**Density of states near the Fermi level and work function of films that contain tantalum**

Listed below are 11 films that contain tantalum with their density of states near the Fermi level and work function, as calculated with PBE in CP2K. The geometries used here came from an earlier relaxation with PBEsol.

```
crystal,crystal structure,film,DOS within 0.2 eV of the Fermi level (states/eV per atom),work function (eV)
HfTa2Nb2C5(010),Cm,6.7 Å,0.301,3.425
Ta3Nb2C5(010),Immm,8.9 Å,0.310,3.717
HfTaC2(10-10),R-3m,3.7 Å,0.332,3.227
Ta4N5(001),I4/m,8.5 Å,0.359,3.076
TaB(001),Cmcm,4.7 Å,0.374,3.869
TaMoN2(10-10),P-3m1,9.9 Å,0.409,4.279
YTaSi2(010),Pmc2_1,15.9 Å,0.481,3.294
Ta3V2C5(001),Immm,23.0 Å,0.523,4.202
TiTaSi2Ge2(100),C2,6.4 Å,0.532,4.402
Ta2MoSi6(001),C222,13.1 Å,0.587,4.121
TaW2(001),Fmmm,13.5 Å,0.603,4.894
```

Crystals with a larger work function tended to have a higher density of states near the Fermi level as well. Not every crystal followed this tendency. HfTa2Nb2C5(010), with a work function of 3.425 eV, had a larger work function than Ta4N5(001) (3.076 eV), yet its density of states near the Fermi level of 0.301 states/eV per atom was lower than the 0.359 states/eV per atom of Ta4N5(001). For the 3 crystals that contain silicon, the mean density of states near the Fermi level came to 0.533 states/eV per atom. The remaining crystals averaged 0.401 states/eV per atom. No crystal in the table exceeded TaW2(001) in density of states near the Fermi level, which came to 0.603 states/eV per atom, and none fell below HfTa2Nb2C5(010), at 0.301 states/eV per atom.